For 18 crystals that contain magnesium, the band gaps given below were calculated with PBE+D3(BJ) using GPAW 26.7.0. The crystal structures were relaxed beforehand with PBEsol. The mean atomic mass is not a calculated result but follows from the chemical formula.

| crystal | mean atomic mass (u) | band gap (eV) |
|---|---|---|
| Mg3TeS2 (P31m) | 44.1 | 2.21 |
| MgTe (wurtzite) | 76.0 | 2.52 |
| Mg2Zn3CdSe6 (P3m1) | 69.2 | 1.14 |
| Mg2Zn3O5 (Cm) | 32.5 | 1.61 |
| MgCd2Cu3P4 (P-42m) | 56.4 | 0.00 |
| Mg2TeS (P4/mmm) | 52.1 | 1.00 |
| MgZnCd2O4 (P3m1) | 47.3 | 0.41 |
| MgSe (wurtzite) | 51.6 | 2.68 |
| MgZnCd2Se4 (P3m1) | 78.8 | 1.06 |
| Mg2AsI (R3m) | 62.6 | 0.79 |
| MgZn2CdO4 (Amm2) | 41.4 | 0.76 |
| Mg2Zn2CdO5 (Cm) | 37.2 | 1.17 |
| Mg4Te2SeS (Pmm2) | 57.9 | 1.85 |
| Mg5Cd2O7 (C2/m) | 32.7 | 1.66 |
| Mg10AlAs (Amm2) | 28.7 | 0.00 |
| MgCd2HgSe4 (Cm) | 95.7 | 0.66 |
| Mg3CdO4 (Pm-3m) | 31.2 | 1.15 |
| Mg3SeS2 (P31m) | 36.0 | 3.04 |

The table shows no clear relation between mean atomic mass and band gap.